## Films with (10-10) faces that contain sulfur: computed band gap and surface energy

Listed here are the band gap and surface energy of 7 films with (10-10) faces that contain sulfur. All values were obtained from r2SCAN calculations run in GPAW 26.7.0.

```
crystal         crystal structure    film  band gap (eV)  surface energy (J/m²)
NbS(10-10)              NiAs type  14.1 Å            0.0                    0.9
HgS(10-10)               wurtzite  10.8 Å            0.8                    0.2
Cd2SeS(10-10)              P6_3mc  11.0 Å            1.2                    0.5
ZnPbSeS(10-10)             P6_3mc  10.2 Å            1.4                    0.2
ZnS(10-10)               wurtzite   6.6 Å            2.9                    0.5
MgS(10-10)               wurtzite   7.0 Å            3.9                    0.6
BeS(10-10)               wurtzite   8.9 Å            4.0                    0.6
```

The smallest band gap is obtained for NbS(10-10) (0.0 eV) and the largest band gap for BeS(10-10) (4.0 eV). In this set of crystals, surface energy and band gap do not appear to be related in any clear way.